**Selenium interstitials: maximum shift of a host atom and defect formation energy**

The following table gives the maximum shift of a host atom and defect formation energy for 9 selenium interstitials. The values are results of PET-MAD-S 1.6+D3(BJ) calculations run in UPET.

| crystal | crystal structure | defect | max. shift of a host atom (Å) | defect formation energy (eV) |
|---|---|---|---|---|
| ScCu3Se3 | R-3 | Se interstitial, cell of 29 atoms | 1.304 | 2.0 |
| HfSnSe2S2 | P2/m | Se interstitial, cell of 25 atoms | 1.314 | 1.4 |
| Sn2SeS3 | Ima2 | Se interstitial, cell of 25 atoms | 1.293 | 1.8 |
| Zn2TeSe | P3m1 | Se interstitial, cell of 37 atoms | 1.280 | 1.5 |
| BiSeI | Pnma | Se interstitial, cell of 25 atoms | 0.743 | 1.4 |
| BaCu2Se2 | I4/mmm | Se interstitial, cell of 26 atoms | 1.300 | 1.8 |
| K2Se | antifluorite | Se interstitial, cell of 25 atoms | 0.448 | 0.4 |
| Al4SeS3 | P3m1 | Se interstitial, cell of 33 atoms | 0.859 | -0.2 |
| NaCuSe | Cmme | Se interstitial, +0.8% biaxial strain in the (110) plane, cell of 25 atoms | 0.942 | 1.3 |

The crystals the Se interstitial in HfSnSe2S2 and the Se interstitial in K2Se mark the two ends of the range in maximum shift of a host atom, with 1.314 Å and 0.448 Å, respectively. The data suggest that defect formation energy and maximum shift of a host atom are linked, in the sense that a larger maximum shift of a host atom is mostly found together with a higher defect formation energy. The trend does not hold for all pairs. The defect formation energy of the Se interstitial in Sn2SeS3 is higher than that of the Se interstitial in HfSnSe2S2 (1.8 eV against 1.4 eV), but its maximum shift of a host atom is smaller (1.293 Å against 1.314 Å).

Only neutral defects are treated, and the pure elements serve as the reservoir for exchanged atoms.